This table holds formation energy and density of states near the Fermi level of 11 crystals of space group I4/m. None of it is measured. I calculated everything with PBE in VASP.

```json
[
  {"crystal": "Re5As4", "formation energy (eV/atom)": 0.1200, "DOS within 0.2 eV of the Fermi level (states/eV per atom)": 0.7},
  {"crystal": "Sc5PN4", "formation energy (eV/atom)": -1.6357, "DOS within 0.2 eV of the Fermi level (states/eV per atom)": 0.1},
  {"crystal": "Sr2TiMoS6", "formation energy (eV/atom)": -1.2966, "DOS within 0.2 eV of the Fermi level (states/eV per atom)": 0.5},
  {"crystal": "Nb5CN4", "formation energy (eV/atom)": -0.9525, "DOS within 0.2 eV of the Fermi level (states/eV per atom)": 0.4},
  {"crystal": "Pt4Ir", "formation energy (eV/atom)": 0.0467, "DOS within 0.2 eV of the Fermi level (states/eV per atom)": 1.6},
  {"crystal": "Ni4W", "formation energy (eV/atom)": -0.1094, "DOS within 0.2 eV of the Fermi level (states/eV per atom)": 0.9},
  {"crystal": "Ta5As4", "formation energy (eV/atom)": -0.5121, "DOS within 0.2 eV of the Fermi level (states/eV per atom)": 0.4},
  {"crystal": "Sr2TiOsS6", "formation energy (eV/atom)": -1.1172, "DOS within 0.2 eV of the Fermi level (states/eV per atom)": 0.6},
  {"crystal": "Zr4HfN5", "formation energy (eV/atom)": -1.7612, "DOS within 0.2 eV of the Fermi level (states/eV per atom)": 0.3},
  {"crystal": "Sn4O5", "formation energy (eV/atom)": -0.9961, "DOS within 0.2 eV of the Fermi level (states/eV per atom)": 0.4},
  {"crystal": "Ni4Mo", "formation energy (eV/atom)": -0.0892, "DOS within 0.2 eV of the Fermi level (states/eV per atom)": 1.1}
]
```

Crystals with a higher density of states near the Fermi level mostly have a higher formation energy too. Compare Sr2TiOsS6 and Ta5As4. The density of states near the Fermi level of Sr2TiOsS6 is higher (0.6 states/eV per atom against 0.4 states/eV per atom), but its formation energy, -1.1172 eV/atom, is lower than that of Ta5As4, -0.5121 eV/atom. Pt4Ir has the highest density of states near the Fermi level in the table, 1.6 states/eV per atom. Sc5PN4 has the lowest, 0.1 states/eV per atom. 3 crystals contain nitrogen. Their density of states near the Fermi level averages 0.3 states/eV per atom, against 0.8 states/eV per atom for the remaining ones.